## Calculated minimum direct gaps of crystals that contain selenium

For 11 crystals that contain selenium, we calculated the minimum direct gaps with HSE06, using VASP. The results are collected in the table below. The geometries were taken from a preceding relaxation with r2SCAN. Only the mean atomic mass is not a computed quantity here, as it is determined by the formula.

| crystal | mean atomic mass (u) | minimum direct gap (eV) |
|---|---|---|
| Cd4Hg2TeSe5 (P3m1) | 114.4 | 0.214 |
| SnPb2Se3 (P-3m1) | 128.3 | 0.463 |
| Pb3Te2Se (P-3m1) | 159.3 | 1.087 |
| Mg6Te5Se (Cmmm) | 71.9 | 1.254 |
| InPbAsSe (R3m) | 119.0 | 1.301 |
| BaWSe4 (I4_1/a) | 106.2 | 1.752 |
| Al4Cu2AsPSe4 (C222) | 54.7 | 1.946 |
| AlAgSe2 (R-3m) | 73.2 | 2.222 |
| Zn3Se2S (P3m1) | 64.4 | 2.557 |
| LiTaCu2Se4 (P-42m) | 78.9 | 2.842 |
| Mg2Zn2SeS3 (P3m1) | 44.3 | 2.999 |

In general, the mean atomic mass is lower where the minimum direct gap is larger, with some exceptions. Compared with Al4Cu2AsPSe4, LiTaCu2Se4 has a larger minimum direct gap (2.842 eV versus 1.946 eV) but a mean atomic mass that is higher (78.9 u versus 54.7 u), contrary to the general tendency.

The tendency likewise fails for Pb3Te2Se and Cd4Hg2TeSe5. At 1.087 eV, the minimum direct gap of Pb3Te2Se is larger than the 0.214 eV of Cd4Hg2TeSe5, while its mean atomic mass, at 159.3 u, is higher than that of Cd4Hg2TeSe5 (114.4 u). Of all entries, Mg2Zn2SeS3 shows the largest minimum direct gap and Cd4Hg2TeSe5 the smallest, at 2.999 eV and 0.214 eV respectively. Averaged over the 3 crystals that contain tellurium, the minimum direct gap is 0.852 eV. For the remaining crystals, the average is 2.010 eV. The calculations say nothing about whether all of these crystals can be made, and several of them exist so far only on paper.